The table lists minimum direct gaps for 10 crystals that contain oxygen, calculated with HSE06@PBE in GPAW. Atomic positions and cell parameters were taken from a preceding r2SCAN relaxation. Mean atomic masses are obtained from the formulas, not from the calculations.

| crystal | structure | mean atomic mass (u) | minimum direct gap (eV) |
|---|---|---|---|
| SrCaC2O6 | Pmc2_1 | 24.77 | 6.9 |
| WGeO4 | P2_13 | 53.41 | 4.9 |
| AgNbO3 | R3c | 49.75 | 4.1 |
| BaSr2Sn3O9 | P4/mmm | 54.18 | 3.6 |
| BaHfSi3O9 | P-6c2 | 38.86 | 6.7 |
| Na2TeO3 | Pma2 | 36.93 | 4.5 |
| SrGeO3 | P6_3mc | 41.65 | 5.2 |
| In2TeO | Ima2 | 93.31 | 1.5 |
| MgZnO2 | P4mm | 30.42 | 4.6 |
| GeC3O8 | C2 | 19.72 | 6.5 |

Minimum direct gap ranges from 1.5 eV for In2TeO to 6.9 eV for SrCaC2O6. Minimum direct gap and mean atomic mass tend to move in opposite directions in this table. WGeO4 and Na2TeO3 deviate from this tendency. WGeO4 has the larger minimum direct gap of the two (4.9 eV against 4.5 eV), yet its mean atomic mass is higher than that of Na2TeO3 (53.41 u against 36.93 u).